Below are the effective electron mass, mean nearest-neighbour distance and energy above the bulk of 8 sheets that contain gallium. Each value comes from an r2SCAN+D3(BJ) calculation carried out in GPAW 26.7.0.

```
crystal,form,electron mass (mₑ),mean nearest-neighbour distance (Å),energy above the bulk (J/m²)
Ga3InSe4,2 layers,0.161,2.4755,0.3
Ga2TeSe,single layer,0.170,2.4968,0.3
GaInS2,3 layers,0.212,2.4311,0.3
Ga2TeS,single layer,0.213,2.4642,0.3
Ga4Se3S,single layer,0.282,2.4114,0.3
GaSe,2 layers,0.332,2.4456,0.3
Ga2SeS,3 layers,0.440,2.3979,0.3
GaS,3 layers,0.501,2.3390,0.3
```

The largest mean nearest-neighbour distance belongs to Ga2TeSe (2.4968 Å) and the smallest to GaS (2.3390 Å). Crystals with a larger effective electron mass tend to have a smaller mean nearest-neighbour distance. Not every pair fits, however. Compared with Ga3InSe4, Ga2TeSe has the larger effective electron mass, 0.170 mₑ against 0.161 mₑ, and still its mean nearest-neighbour distance of 2.4968 Å is larger than the 2.4755 Å of Ga3InSe4.